For 9 crystals of space group I4/mmm, we collect here the density of states near the Fermi level, density, Fermi velocity and volume per atom as calculated with TM using VASP 6.6.1.

```
crystal  DOS within 0.2 eV of the Fermi level (states/eV per atom)  density (g/cm³)  mean Fermi velocity (×10⁵ m/s)  volume per atom (Å³)
CuRh2                                                        1.423             11.4                             3.2                 13.08
CuPt2                                                        1.214             18.1                             3.5                 13.84
Nb2W                                                         0.985             12.0                             5.3                 17.07
Pd2Mo                                                        0.867             11.4                             2.0                 14.97
Cr2Al                                                        0.827              5.9                             2.8                 12.20
Pd2W                                                         0.666             14.7                             1.9                 14.98
TaPd2                                                        0.523             13.9                             4.0                 15.65
In                                                           0.406              7.6                            16.2                 24.96
CuAu2                                                        0.275             16.7                            10.4                 15.18
```

Broadly, crystals with a larger volume per atom also tend to have a higher Fermi velocity. Pd2W does not fit this tendency: its volume per atom is larger than that of CuRh2 (14.98 Å³ against 13.08 Å³), yet its Fermi velocity is lower (1.9 ×10⁵ m/s against 3.2 ×10⁵ m/s). The volume per atom of Pd2Mo, 14.97 Å³, is close to that of CuAu2, 15.18 Å³. Their Fermi velocity values, however, are clearly apart (2.0 ×10⁵ m/s for Pd2Mo and 10.4 ×10⁵ m/s for CuAu2). The volume per atom spans from 12.20 Å³ for Cr2Al up to 24.96 Å³ for In.